Net spin moment per atom, Fermi velocity and density of states near the Fermi level for a set of crystals with the rock-salt structure

Here we list net spin moment per atom, Fermi velocity and density of states near the Fermi level for 6 crystals with the rock-salt structure. The calculations used LDA and were run in Elk 10.4.9. Before these calculations, all structures had been relaxed with PBEsol. The mean atomic mass is given by the formula of each crystal. It is not a result of the calculations.

| crystal | mean atomic mass (u) | net moment per atom (μB) | mean Fermi velocity (×10⁵ m/s) | DOS within 0.2 eV of the Fermi level (states/eV per atom) |
|---|---|---|---|---|
| PrN | 77.46 | 0.88 | 0.6 | 3.78 |
| VSe | 64.96 | 1.29 | 2.0 | 1.74 |
| CrC | 32.00 | 0.00 | 3.1 | 1.09 |
| CrN | 33.00 | 0.71 | 3.0 | 0.96 |
| FeO | 35.92 | 1.98 | 3.0 | 0.75 |
| MnS | 43.50 | 2.02 | 5.5 | 0.70 |

The table shows a trend. Where the density of states near the Fermi level is higher, the Fermi velocity is mostly lower. CrC is an exception. Its density of states near the Fermi level is higher than that of FeO (1.09 states/eV per atom against 0.75 states/eV per atom). Yet its Fermi velocity is higher: 3.1 ×10⁵ m/s against 3.0 ×10⁵ m/s.